For each of 7 crystals with the hcp structure, the table gives density, maximum zone-centre phonon frequency without LO shift, lattice parameter a and minimum optical phonon frequency. These are rev-vdW-DF2 results obtained with CP2K.

| crystal | density (g/cm³) | max. phonon at Γ, no LO shift (cm⁻¹) | a (Å) | min. optical phonon at Γ (cm⁻¹) |
|---|---|---|---|---|
| In | 6.92 | 120 | 3.424 | 48 |
| Al | 2.67 | 278 | 2.837 | 124 |
| Ti | 4.66 | 183 | 2.919 | 110 |
| Ru | 12.31 | 261 | 2.714 | 194 |
| Hf | 13.22 | 79 | 3.192 | 66 |
| Os | 22.49 | 222 | 2.739 | 165 |
| Re | 20.98 | 113 | 2.762 | 86 |

Lattice parameter a and minimum optical phonon frequency tend to move in opposite directions: where lattice parameter a is larger, minimum optical phonon frequency is mostly lower. Against the tendency: lattice parameter a 2.837 Å for Al and 2.762 Å for Re, minimum optical phonon frequency 124 cm⁻¹ and 86 cm⁻¹. The minimum optical phonon frequency of Al is thus higher despite its larger lattice parameter a. For Os and Re, lattice parameter a is almost the same (2.739 Å, 2.762 Å), while minimum optical phonon frequency is clearly not (165 cm⁻¹, 86 cm⁻¹).